# Crystals that contain ruthenium: volume per atom, density, Debye temperature and Young's modulus

This screening covers 10 crystals that contain ruthenium. For each crystal, the volume per atom, density, Debye temperature and Young's modulus were computed at the r2SCAN level using the unnamed code.

| crystal | volume per atom (Å³) | density (g/cm³) | elastic Debye temperature (K) | Young's modulus (GPa) |
|---|---|---|---|---|
| RuW2MoC4 (Pmm2) | 10.2 | 12.4 | 679.38 | 612.50 |
| Al4Rh3Ru (Im-3m) | 13.2 | 8.2 | 553.44 | 319.96 |
| IrRu3O8 (Immm) | 10.4 | 8.3 | 552.34 | 287.98 |
| IrRu (P4/mmm) | 13.8 | 17.6 | 508.97 | 592.64 |
| TiAlRu2 (Heusler) | 13.9 | 8.3 | 483.10 | 263.45 |
| Ru2SiGe (P2_1) | 13.7 | 9.2 | 457.67 | 258.81 |
| Ga2Ru (P4/mmm) | 16.7 | 8.0 | 394.56 | 188.99 |
| Ta2RuW (P4/mmm) | 16.3 | 16.5 | 339.73 | 290.25 |
| Nb2CuRu (P4/mmm) | 15.4 | 9.4 | 306.03 | 134.32 |
| ThRu2 (cubic Laves) | 18.5 | 13.0 | 105.61 | 25.83 |

Sorting by Young's modulus roughly sorts the crystals by Debye temperature as well. Where the Young's modulus is higher, the Debye temperature is usually higher. The trend does not hold for Ta2RuW and TiAlRu2. Ta2RuW has a higher Young's modulus than TiAlRu2 (290.25 GPa and 263.45 GPa). Its Debye temperature of 339.73 K is still lower than the 483.10 K of TiAlRu2. The Young's modulus of RuW2MoC4 is the highest in this set, at 612.50 GPa. At the other end, ThRu2 has a Young's modulus of 25.83 GPa.